## Calculated work function and surface energy of films that contain cadmium

For 11 films that contain cadmium, the table gives the work function and surface energy. These are calculated values, obtained with r2SCAN in the unnamed code.

| crystal | crystal structure | film | work function (eV) | surface energy (J/m²) |
|---|---|---|---|---|
| Mg2ZnCdO4(010) | Amm2 | 4.0 Å | 4.87 | 3.25 |
| Mg2CdO3(10-10) | P-3m1 | 8.1 Å | 3.67 | 2.59 |
| ZnCdO2(010) | Pmn2_1 | 18.3 Å | 5.53 | 2.33 |
| NbCd3(111) | Cu3Au type | 7.3 Å | 4.13 | 1.47 |
| ZnCd3O4(010) | C2/m | 8.2 Å | 4.94 | 1.46 |
| CdCN2(10-10) | R-3m | 5.1 Å | 4.68 | 1.06 |
| ThCd2(11-20) | P6/mmm | 12.6 Å | 3.94 | 1.06 |
| CdSe(110) | rock salt | 6.0 Å | 5.02 | 0.72 |
| Cd4TeS3(11-20) | R-3m | 5.8 Å | 5.01 | 0.71 |
| Na2CdSi(110) | F-43m | 7.4 Å | 2.39 | 0.48 |
| CdSn4Se5(100) | I4/m | 4.7 Å | 4.38 | 0.32 |

Within this table, the surface energy and the work function look unrelated. A mean work function of 5.11 eV is found for the 3 crystals that contain zinc, against 4.15 eV for the remaining ones.